The table below lists the mean nearest-neighbour distance and surface energy of 12 films that contain selenium, all calculated with CHGNet 0.3.0 in the chgnet package.

| crystal | crystal structure | film | mean nearest-neighbour distance (Å) | surface energy (J/m²) |
|---|---|---|---|---|
| ZnHgTeSe(11-20) | R3m | 8.8 Å | 2.57 | 0.07 |
| Ca2Zn2SeS3(11-20) | P3m1 | 10.4 Å | 2.47 | 0.27 |
| MgZnSe2(110) | P4/mmm | 13.6 Å | 2.62 | 0.12 |
| Zn3SeS2(11-20) | R3m | 7.7 Å | 2.33 | 0.31 |
| ZnCd3Se2S2(010) | Cm | 8.4 Å | 2.46 | 0.18 |
| Al2Se3(010) | Cc | 10.0 Å | 2.40 | 0.23 |
| FeSe(10-10) | NiAs type | 6.6 Å | 2.47 | 0.36 |
| ZnSe(10-10) | wurtzite | 14.0 Å | 2.45 | 0.28 |
| Ge2TeSe(010) | Cm | 10.1 Å | 2.68 | 0.15 |
| SnSe(110) | rock salt | 10.5 Å | 2.90 | 0.13 |
| SnPbTeSe(11-20) | R3m | 4.4 Å | 2.82 | 0.11 |
| Mg5Te3Se2(100) | C2/m | 4.6 Å | 2.74 | 0.17 |

On the whole, the mean nearest-neighbour distance goes down as the surface energy goes up: where the surface energy is higher, the mean nearest-neighbour distance tends to be smaller. FeSe(10-10) and Al2Se3(010) go against this. Although FeSe(10-10) has the higher surface energy of the two, 0.36 J/m² against 0.23 J/m², its mean nearest-neighbour distance is larger, 2.47 Å against 2.40 Å. The surface energy spans from 0.07 J/m² for ZnHgTeSe(11-20) to 0.36 J/m² for FeSe(10-10). Taking only the 4 crystals that contain tellurium, we get a mean surface energy of 0.12 J/m². The other crystals give 0.24 J/m².